# Density of states near the Fermi level, volume per atom, density and formation energy in a set of crystals of space group P4/mmm that contain silver

This section reports calculated density of states near the Fermi level, volume per atom, density and formation energy for 6 crystals of space group P4/mmm that contain silver. All values come from r2SCAN+rVV10 calculations carried out in the unnamed plane-wave code.

<table>
<tr><th>crystal</th><th>DOS within 0.2 eV of the Fermi level (states/eV per atom)</th><th>volume per atom (Å³)</th><th>density (g/cm³)</th><th>formation energy (eV/atom)</th></tr>
<tr><td>Al3Co2Ag</td><td>0.5</td><td>12.808</td><td>6.627</td><td>-0.35</td></tr>
<tr><td>Al4Ni3Ag</td><td>0.3</td><td>12.678</td><td>6.416</td><td>-0.47</td></tr>
<tr><td>Al3Cu2Ag</td><td>0.3</td><td>14.080</td><td>6.209</td><td>-0.10</td></tr>
<tr><td>Al3Ni2Ag</td><td>0.3</td><td>13.083</td><td>6.477</td><td>-0.46</td></tr>
<tr><td>Al2CoAg</td><td>0.2</td><td>13.668</td><td>6.705</td><td>-0.30</td></tr>
<tr><td>Al3NiAg2</td><td>0.2</td><td>14.491</td><td>6.787</td><td>-0.22</td></tr>
</table>

In terms of formation energy, Al3Cu2Ag (-0.10 eV/atom) and Al4Ni3Ag (-0.47 eV/atom) mark the two ends of the range. On balance, a higher formation energy goes with a larger volume per atom in this set. An exception is Al3Co2Ag compared with Al3Ni2Ag: although the formation energy of Al3Co2Ag is higher (-0.35 eV/atom against -0.46 eV/atom), its volume per atom is smaller (12.808 Å³ against 13.083 Å³). If the table is divided according to whether the crystals contain nickel, the 3 that do have a mean formation energy of -0.38 eV/atom and the rest -0.25 eV/atom.